**Net spin moment per atom and density of states near the Fermi level for crystals that contain oxygen**

Calculated values (PBEsol, Quantum ESPRESSO) of the net spin moment per atom and density of states near the Fermi level are listed for 9 crystals that contain oxygen. Structural relaxation was done separately, with LDA. The column of mean atomic mass is derived from the formula alone.

```
crystal             net moment per atom (μB)  mean atomic mass (u)  DOS within 0.2 eV of the Fermi level (states/eV per atom)
La2TiMnO6 (Fm-3m)                      0.101                 47.66                                                        0.3
TiIn2CoO6 (P-6m2)                      0.121                 43.24                                                        0.3
La2TiVO6 (Fm-3m)                       0.144                 47.26                                                        0.4
Mg2CuO3 (P-3m1)                        0.167                 26.69                                                        0.7
TiMnPb2O6 (P4/mmm)                     0.301                 61.32                                                        0.1
CoNiC2O6 (R-3)                         0.500                 23.76                                                        0.4
FeCoC2O6 (R-3)                         0.700                 23.48                                                        0.8
Mn2NiAuO4 (Pmmm)                       1.143                 53.69                                                        0.5
TiMn2AuO4 (Pmmm)                       1.166                 52.34                                                        0.2
```

The highest density of states near the Fermi level belongs to FeCoC2O6, at 0.8 states/eV per atom. The lowest belongs to TiMnPb2O6, at 0.1 states/eV per atom. Crystals with a higher density of states near the Fermi level mostly have a lower mean atomic mass. Mn2NiAuO4 and TiIn2CoO6 go against this. Mn2NiAuO4 has the higher density of states near the Fermi level (0.5 states/eV per atom against 0.3 states/eV per atom), yet its mean atomic mass is higher: 53.69 u against 43.24 u. Average density of states near the Fermi level of the 5 crystals that contain titanium: 0.3 states/eV per atom. Of the others: 0.6 states/eV per atom.